### Results for crystals that contain nitrogen: density and minimum optical phonon frequency

The density and minimum optical phonon frequency reported here for 12 crystals that contain nitrogen are calculated values. They were obtained with tblite, using GFN1-xTB.

```
crystal     structure  density (g/cm³)  min. optical phonon at Γ (cm⁻¹)
FeB3N4          P-6m2              2.9                           −574.8
GaB7P4N4         Pmm2              2.6                           −251.3
GaIn3AsN3        P3m1              6.1                             23.1
In6As3P2N        P31m              5.4                             29.8
Al3Ga2As4N      I-4m2              4.5                             43.9
Ti4CN3           Pmmm              5.4                             93.8
Ti3CN2          P-3m1              5.4                            121.3
HfSi4GeN8       F-43m              5.7                            133.9
B6AsN5             Cm              4.1                            200.2
B4As2PN         P-42m              4.5                            207.0
Ti2CN          P4/mmm              5.3                            225.8
B2PN            I-42d              3.2                            377.9
```

A systematic dependence of the minimum optical phonon frequency on the density cannot be identified from these data. The highest density in the table is found for GaIn3AsN3, at 6.1 g/cm³, and the lowest for GaB7P4N4, at 2.6 g/cm³. Negative entries in the phonon frequency table correspond to imaginary frequencies. A structure with such frequencies is not stable in this form.